Oxygen vacancies: gap between filled and empty levels and outward shift of the neighbours

We calculate the gap between filled and empty levels and outward shift of the neighbours of 13 oxygen vacancies with PBEsol, using the unnamed code, and collect the results in the table below.

```
crystal    crystal structure                                                                                        defect  gap between filled and empty levels (eV)  mean outward shift of neighbours (Å)
NaV3O8                P2_1/m                                                     O vacancy (site 6 of 8), cell of 47 atoms                                      0.00                                 0.528
Nb2O5                   Pbam                                                     O vacancy (site 3 of 3), cell of 27 atoms                                      0.00                                 0.489
K4IrO4                  I4/m                                                                   O vacancy, cell of 35 atoms                                      0.00                                 0.416
Ba2LaTaO6               Pmm2                                                     O vacancy (site 1 of 5), cell of 29 atoms                                      1.30                                 0.232
HfVO4                   P2_1                                                     O vacancy (site 4 of 4), cell of 23 atoms                                      0.00                                 0.184
NaLiNb2O6                 R3                                                     O vacancy (4-fold site), cell of 39 atoms                                      0.12                                 0.034
La2Ti2O7              Cmc2_1                                                     O vacancy (site 1 of 7), cell of 43 atoms                                      0.00                                 0.030
Mg2ZnCdO4                 Pm  O vacancy (next to 3 Mg and 1 Zn), +0.8% biaxial strain in the (001) plane, cell of 31 atoms                                      1.38                                 0.029
KClO3                 P2_1/m                                                     O vacancy (2-fold site), cell of 39 atoms                                      3.47                                -0.052
MgZnO2                Pmc2_1                                                     O vacancy (site 2 of 2), cell of 31 atoms                                      2.18                                -0.121
GaCuO2                Pna2_1                                                     O vacancy (site 1 of 2), cell of 31 atoms                                      0.60                                -0.250
Ge2N2O                Cmc2_1                                                                   O vacancy, cell of 29 atoms                                      2.68                                -0.265
LuScSi2O7                 C2                                                     O vacancy (site 3 of 4), cell of 32 atoms                                      3.83                                -0.302
```

At the top of the range for outward shift of the neighbours stands the O vacancy in NaV3O8 with 0.528 Å. At the bottom stands the O vacancy in LuScSi2O7 with -0.302 Å. As a rule, where the outward shift of the neighbours is larger, the gap between filled and empty levels is smaller. The tendency does not hold for the O vacancy in Ba2LaTaO6 and the O vacancy in La2Ti2O7. With 0.232 Å against 0.030 Å, the O vacancy in Ba2LaTaO6 has the larger outward shift of the neighbours, yet its gap between filled and empty levels (1.30 eV) is larger than that of the O vacancy in La2Ti2O7 (0.00 eV).